Density of states near the Fermi level and Fermi velocity calculated for crystals with the fcc structure

For 9 crystals with the fcc structure, we calculated the density of states near the Fermi level and Fermi velocity with PBE, using GPAW. The results are collected in the table below. The crystal structures had been relaxed with PBEsol before these calculations.

```
crystal	DOS within 0.2 eV of the Fermi level (states/eV per atom)	mean Fermi velocity (×10⁵ m/s)
Zn	0.314	13.8
Ag	0.262	14.2
Ni	1.586	2.9
Pb	0.486	14.5
Rh	1.277	6.2
Pt	1.789	4.3
Ti	1.643	3.6
Pd	2.103	2.9
Ta	1.195	5.7
```

Crystals with a higher density of states near the Fermi level tend to have a lower Fermi velocity, although the trend is not strict. Compared with Ni, Pt has a higher density of states near the Fermi level (1.789 states/eV per atom versus 1.586 states/eV per atom) but a Fermi velocity that is higher (4.3 ×10⁵ m/s versus 2.9 ×10⁵ m/s), contrary to the general tendency.